## Computed change in volume per atom and distance to the site's neighbours of point defects in crystals that contain sulfur

We calculated change in volume per atom and distance to the site's neighbours for 10 point defects in crystals that contain sulfur. The method was WC and the program was SIESTA. The results are collected in the table below.

<table>
<tr><th>crystal</th><th>crystal structure</th><th>defect</th><th>change in volume (%)</th><th>mean distance to neighbours (Å)</th></tr>
<tr><td>Hf4S7O</td><td>P1</td><td>7.14% Cl</td><td>−0.07</td><td>2.637</td></tr>
<tr><td>VAg3Se3S</td><td>R3m</td><td>P-doped, cell of 32 atoms</td><td>−0.13</td><td>2.368</td></tr>
<tr><td>CaHgSO</td><td>P6_3mc</td><td>Y-doped, +1.6% biaxial strain in the (0001) plane, cell of 32 atoms</td><td>0.36</td><td>2.206</td></tr>
<tr><td>CdHg4S5</td><td>Imm2</td><td>10% As</td><td>0.71</td><td>2.575</td></tr>
<tr><td>Zn4SeS3</td><td>P3m1</td><td>P-doped, cell of 32 atoms</td><td>0.05</td><td>2.296</td></tr>
<tr><td>ZnHgSeS</td><td>Cm</td><td>12.5% Au, −3% biaxial strain in the (10-10) plane</td><td>0.67</td><td>2.560</td></tr>
<tr><td>Zn2CdS3</td><td>P3m1</td><td>Sb-doped, cell of 24 atoms</td><td>1.37</td><td>2.704</td></tr>
<tr><td>Zn3HgTe2S2</td><td>Cm</td><td>12.5% Br</td><td>−0.15</td><td>2.744</td></tr>
<tr><td>NaH3SO5</td><td>Cc</td><td>10% N</td><td>1.19</td><td>1.059</td></tr>
<tr><td>TaPbS2</td><td>P6_3/mmc</td><td>6.25% O</td><td>−1.23</td><td>2.095</td></tr>
</table>

For the distance to the site's neighbours, the two ends of the range are Zn3HgTe2S2 with 12.5% Br and NaH3SO5 with 10% N. Zn3HgTe2S2 with 12.5% Br sits at the top with 2.744 Å, and NaH3SO5 with 10% N sits at the bottom with 1.059 Å. Put the distance to the site's neighbours column next to the change in volume per atom column and no pattern appears. In this set there is no clear link between them. For the distance to the site's neighbours, a mean of 1.967 Å holds for the 3 crystals that contain oxygen, and a mean of 2.477 Å for the others.